Calculations with PBE in VASP gave maximum shift of a host atom and density of states near the Fermi level for 14 silicon vacancies in crystals that contain carbon, as tabulated below.

```
crystal     crystal structure                                       defect  max. shift of a host atom (Å)  DOS within 0.4 eV of the Fermi level (states/eV per atom)
Ta3NbSiC3                Immm                 Si vacancy, cell of 31 atoms                           0.15                                                      0.396
TaSi3C4                  P3m1   Si vacancy (site 2 of 3), cell of 31 atoms                           0.22                                                      0.284
MoSi2C3                  P3m1   Si vacancy (site 2 of 2), cell of 23 atoms                           0.26                                                      0.315
TaSiC2                   P3m1   Si vacancy (site 1 of 2), cell of 31 atoms                           0.26                                                      0.364
WSiC2                  P6_3mc                 Si vacancy, cell of 31 atoms                           0.37                                                      0.373
Si4GeSn2C5                 Pm   Si vacancy (site 4 of 4), cell of 23 atoms                           0.39                                                      0.223
Si2GeC                 P6_3mc   Si vacancy (4-fold site), cell of 31 atoms                           0.40                                                      0.177
Si8GeC7                    Pm   Si vacancy (site 4 of 8), cell of 31 atoms                           0.45                                                      0.133
Si7C                    P-43m  Si vacancy (next to 4 Si), cell of 31 atoms                           0.46                                                      0.130
Si5Ge2C                    Pm   Si vacancy (site 3 of 5), cell of 31 atoms                           0.64                                                      0.236
Si11C                      Pm  Si vacancy (site 8 of 11), cell of 23 atoms                           0.73                                                      0.079
Si4GeC3                  Amm2   Si vacancy (next to 3 C), cell of 31 atoms                           1.82                                                      0.095
Si8GeC3                    Cm   Si vacancy (site 4 of 8), cell of 35 atoms                           1.90                                                      0.155
Si7C3                     R3m   Si vacancy (site 7 of 7), cell of 29 atoms                           2.07                                                      0.190
```

In most pairs of crystals, the one with the larger maximum shift of a host atom has the lower density of states near the Fermi level. The Si vacancy in Si7C3 and the Si vacancy in Si7C do not fit this pattern. Maximum shift of a host atom is larger for the Si vacancy in Si7C3 (2.07 Å against 0.46 Å), while its density of states near the Fermi level is higher (0.190 states/eV per atom against 0.130 states/eV per atom). Another exception: the Si vacancy in WSiC2 has a larger maximum shift of a host atom than the Si vacancy in TaSi3C4 (0.37 Å versus 0.22 Å), while its density of states near the Fermi level is higher (0.373 states/eV per atom versus 0.284 states/eV per atom).